The density and mean nearest-neighbour distance of crystals with the half-Heusler structure as calculated

Calculations with SevenNet-0 in SevenNet 0.13.0 supply the density and mean nearest-neighbour distance of 9 crystals with the half-Heusler structure, and the table collects the results. The column for mean atomic mass stands apart from the rest, because it is determined by the formula rather than obtained from the calculations.

```
crystal  density (g/cm³)  mean atomic mass (u)  mean nearest-neighbour distance (Å)
CoNiSi             6.403                 48.57                               2.3066
LiAgS              4.402                 48.96                               2.6204
CeSO               5.639                 62.73                               2.6205
ScCoTe             6.876                 77.16                               2.6283
ZrPtSi             9.006                104.80                               2.6602
HfPdSn             9.477                134.54                               2.8425
YPdBi              8.773                134.77                               2.9182
InAuPd            10.747                139.40                               2.7583
HfPtSn            11.689                164.09                               2.8319
```

YPdBi stands out with a mean nearest-neighbour distance of 2.9182 Å, the largest in the table, while the mean nearest-neighbour distance of CoNiSi, at 2.3066 Å, is the smallest. A general trend links the two properties, in that a larger mean nearest-neighbour distance usually comes with a higher mean atomic mass. HfPdSn and InAuPd run against this tendency. HfPdSn has the larger mean nearest-neighbour distance (2.8425 Å against 2.7583 Å), while its mean atomic mass of 134.54 u is lower than the 139.40 u of InAuPd.